Crystals of space group P4mm and their calculated band gap and effective electron mass

The table below gives the band gap and effective electron mass of 7 crystals of space group P4mm, as calculated with PBE in GPAW. These calculations start from structures that had been relaxed with rev-vdW-DF2. The column of mean atomic mass is derived from the chemical formulae rather than from the calculations.

| crystal | mean atomic mass (u) | band gap (eV) | electron mass (mₑ) |
|---|---|---|---|
| LiPO2 | 17.5 | 0.628 | 0.57 |
| LiAsO2 | 28.5 | 1.286 | 0.53 |
| CuSn2SbF8 | 47.9 | 1.664 | 1.89 |
| CuSn2SbCl8 | 58.9 | 0.402 | 1.26 |
| LiBiO2 | 62.0 | 1.519 | 0.62 |
| CdPbO2 | 87.9 | 1.457 | 0.71 |
| CuSn2SbBr8 | 88.5 | 0.473 | 1.28 |

Within this set of crystals, the effective electron mass shows no evident dependence on the band gap. The largest band gap in the table belongs to CuSn2SbF8 (1.664 eV). The smallest is that of CuSn2SbCl8 (0.402 eV). The band gap follows no uniform trend in the series CuSn2SbF8 1.664 eV, CuSn2SbCl8 0.402 eV, CuSn2SbBr8 0.473 eV, in which a single element is replaced by the next one down its group. It is common for PBE to give band gaps smaller than measured ones.